Listed are 8 films with (001) faces with their net spin moment per atom, mean nearest-neighbour distance and work function, as calculated in VASP 6.6.1 with PBE.

| crystal | crystal structure | film | net moment per atom (μB) | mean nearest-neighbour distance (Å) | work function (eV) |
|---|---|---|---|---|---|
| Al3CoPt4(001) | – | 10 Å, Co at the surface | 0.29 | 2.55 | 4.9 |
| Co2Pd3(001) | – | 10 Å, Co at the surface | 1.00 | 2.59 | 4.3 |
| NdS(001) | rock salt | 5.8 Å | 1.91 | 2.85 | 2.4 |
| Fe2N(001) | Pbcn | 7.1 Å | 1.17 | 1.87 | 3.7 |
| Fe(001) | bcc | 9.9 Å | 2.55 | 2.44 | 3.9 |
| Fe2NiW2(001) | – | 7 Å, W at the surface | 0.88 | 2.48 | 4.9 |
| Fe2CoNi2(001) | – | 13 Å, Co at the surface | 1.69 | 2.46 | 4.3 |
| LaMn2Se3(001) | – | 9 Å, Mn at the surface | 1.57 | 2.79 | 4.4 |

In most pairs of crystals, the one with the larger work function had the smaller net spin moment per atom. The comparison of Fe2CoNi2(001) with Fe2N(001) ran the other way. With 4.3 eV against 3.7 eV, Fe2CoNi2(001) had the larger work function, yet its net spin moment per atom of 1.69 μB was larger than the 1.17 μB of Fe2N(001).